The table lists formation energy, density and lattice parameter a for 12 crystals with the rock-salt structure, calculated with PET-MAD-S 1.6 in UPET 0.3.1. The mean atomic mass column comes from the formula alone.

| crystal | mean atomic mass (u) | formation energy (eV/atom) | density (g/cm³) | a (Å) |
|---|---|---|---|---|
| BiSb | 165.4 | 0.05 | 8.6 | 6.34 |
| PtSb | 158.4 | -0.23 | 12.5 | 5.52 |
| HfS | 105.3 | -1.33 | 10.4 | 5.13 |
| AlSb | 74.4 | 0.04 | 5.3 | 5.73 |
| CdS | 72.2 | -0.75 | 5.9 | 5.45 |
| ZnSe | 72.2 | -0.55 | 6.4 | 5.32 |
| CuSe | 71.3 | -0.09 | 7.1 | 5.11 |
| NbS | 62.5 | -0.61 | 6.4 | 5.05 |
| YP | 59.9 | -1.89 | 4.3 | 5.69 |
| TcN | 55.5 | 0.42 | 9.5 | 4.28 |
| VB | 30.9 | -0.42 | 5.2 | 4.28 |
| BP | 20.9 | 0.71 | 3.6 | 4.26 |

In most cases a crystal with a higher mean atomic mass also has a larger lattice parameter a. The trend does not hold for HfS and YP. HfS has the higher mean atomic mass, 105.3 u against 59.9 u, but its lattice parameter a is smaller, 5.13 Å against 5.69 Å. The 3 crystals that contain antimony have a mean lattice parameter a of 5.86 Å, the others one of 4.95 Å.